**Static permittivity and refractive index of crystals that contain lithium**

Using LDA in VASP, static permittivity and refractive index were calculated for 11 crystals that contain lithium, and the table gives the results. The mean atomic mass needs no calculation of the crystal, since the formula fixes it.

```
crystal	structure	mean atomic mass (u)	static relative permittivity	long-wavelength refractive index
Li2ZrMoO6	R-3	29.70	131.63	2.5
Li2TaNbO6	R3	38.37	39.87	2.3
LiNbO3	R3c	29.57	39.16	2.4
LiTaO3	R3c	47.18	38.12	2.3
Li3ClO	Pm-3m	14.45	15.00	1.8
LiAlO2	R-3m	16.48	10.76	1.7
SrLi2GeS4	I-42m	37.80	9.46	2.3
LiO	P6_3/mmc	11.47	8.42	1.8
LiF	rock salt	12.97	7.80	1.5
Li2O	antifluorite	9.96	6.88	1.7
Li2SiO3	Cmc2_1	14.99	6.05	1.7
```

Of the crystals in the table, Li2ZrMoO6 has the highest static permittivity, 131.63, and Li2SiO3 the lowest static permittivity, 6.05. In most cases, the refractive index is higher where the static permittivity is higher. Against the trend, the refractive index of Li3ClO (1.8) is lower than that of SrLi2GeS4 (2.3), even though the static permittivity of Li3ClO is higher, 15.00 against 9.46.